This section reports the minimum direct gaps of 8 crystals that contain selenium. The values were calculated with VASP 6.6.1, using RPBE+D3. Prior to these calculations, the structures had been relaxed using PBE+D3(BJ). Unlike the other columns, the mean atomic mass is obtained directly from the composition.

```
crystal     structure  mean atomic mass (u)  minimum direct gap (eV)
InSe            P-6m2                  96.9                      0.4
Sn2Se3S         P-3m1                  84.4                      0.9
In2SeS            R3m                  85.2                      0.6
SnSeS            C2/m                  76.6                      1.1
As2Se3           C2/m                  77.4                      0.6
Ga6TeSe2S3         Cm                  66.7                      1.1
Ga3InSe4           Cm                  80.0                      0.7
GaInTeSe           Cm                  97.8                      0.2
```

The mean minimum direct gap is 0.5 eV among the 4 crystals that contain indium and 0.9 eV among those that do not. An inverse relation between minimum direct gap and mean atomic mass is observed: a larger minimum direct gap mostly goes with a lower mean atomic mass. This does not hold for Sn2Se3S compared with As2Se3. With a larger minimum direct gap, 0.9 eV versus 0.6 eV, Sn2Se3S nonetheless has a higher mean atomic mass, 84.4 u versus 77.4 u.